The minimum direct gap, ionisation energy and electron affinity of films that contain gallium from calculation

The following table reports calculated values of the minimum direct gap, ionisation energy and electron affinity for 12 films that contain gallium, obtained at the PW91 level in SIESTA. The crystal structures used here had previously been relaxed with PBE.

\begin{tabular}{lrrrrr}
\hline
crystal & crystal structure & film & minimum direct gap (eV) & ionisation energy (eV) & electron affinity (eV) \\
\hline
Sc2GaN3(10-10) & P-3m1 & 8.2 Å & 0.95 & 4.0 & 3.2 \\
AlGa2SbP2(11-20) & P3m1 & 4.1 Å & 1.90 & 5.3 & 3.5 \\
AlGa5N6(10-10) & P31m & 14.4 Å & 2.00 & 5.9 & 3.9 \\
Li3Al2GaO6(10-10) & P31m & 4.6 Å & 2.21 & 6.1 & 3.9 \\
GaSb(110) & zinc blende & 13.2 Å & 0.58 & 4.4 & 3.9 \\
AlGa2As3(010) & Imm2 & 18.3 Å & 1.15 & 5.0 & 4.0 \\
Al5Ga5In5As9P6(010) & – & 10 Å, P at the surface & 1.05 & 5.0 & 4.1 \\
GaTlTeSe(100) & P4/mbm & 4.2 Å & 1.05 & 5.3 & 4.4 \\
GaCuS2(100) & Pmn2\_1 & 5.7 Å & 1.07 & 5.4 & 4.4 \\
GaInN2(11-20) & R3m & 10.2 Å & 0.71 & 5.2 & 4.5 \\
Al3Ga2Sb3As2(010) & Cm & 6.4 Å & 0.49 & 4.9 & 4.6 \\
Ga2O3(100) & C2/m & 6.1 Å & 1.96 & 7.1 & 5.1 \\
\hline
\end{tabular}

The data suggest that the ionisation energy is generally higher in crystals whose minimum direct gap is larger. A counterexample is provided by AlGa2As3(010), whose minimum direct gap is larger than that of GaTlTeSe(100) (1.15 eV against 1.05 eV) while its ionisation energy is lower (5.0 eV against 5.3 eV). Of the crystals in the table, Li3Al2GaO6(10-10) has the largest minimum direct gap, at 2.21 eV, while Al3Ga2Sb3As2(010) has the smallest, at 0.49 eV.